## Table of minimum direct gap, formation energy, mean nearest-neighbour distance and density for crystals of space group I4/mmm that contain oxygen

The table lists 11 crystals of space group I4/mmm that contain oxygen with their minimum direct gap, formation energy, mean nearest-neighbour distance and density. All values were calculated with PBEsol in Quantum ESPRESSO.

| crystal | minimum direct gap (eV) | formation energy (eV/atom) | mean nearest-neighbour distance (Å) | density (g/cm³) |
|---|---|---|---|---|
| LiCuO | 1.7 | -1.21 | 1.87 | 4.3 |
| WMoO6 | 0.2 | -2.04 | 1.88 | 5.7 |
| CaZn2O3 | 1.9 | -1.87 | 2.07 | 5.5 |
| Sr2HfO4 | 3.8 | -3.26 | 2.14 | 6.6 |
| Zr3Hf2O10 | 3.5 | -3.54 | 2.19 | 8.1 |
| HfSn2O6 | 1.0 | -2.20 | 2.19 | 8.7 |
| CsCuO | 0.9 | -0.98 | 2.20 | 5.0 |
| Ba3Sc2O6 | 2.0 | -3.13 | 2.20 | 5.5 |
| Ba3Y2O6 | 2.6 | -3.03 | 2.28 | 5.7 |
| Y2SeO2 | 2.5 | -3.16 | 2.41 | 5.6 |
| Ba2Sr2P2O | 0.5 | -1.61 | 2.78 | 4.5 |

The formation energy reaches its maximum for CsCuO and its minimum for Zr3Hf2O10. The two values are -0.98 eV/atom and -3.54 eV/atom. On the whole, the formation energy is lower where the minimum direct gap is larger. This is a tendency, not a law. Not every pair follows this. LiCuO has a minimum direct gap of 1.7 eV, and WMoO6 one of 0.2 eV. The formation energy of LiCuO is higher, however, at -1.21 eV/atom compared with -2.04 eV/atom. The mean formation energy is -3.00 eV/atom among the 3 crystals that contain hafnium. It is -2.13 eV/atom among all other entries.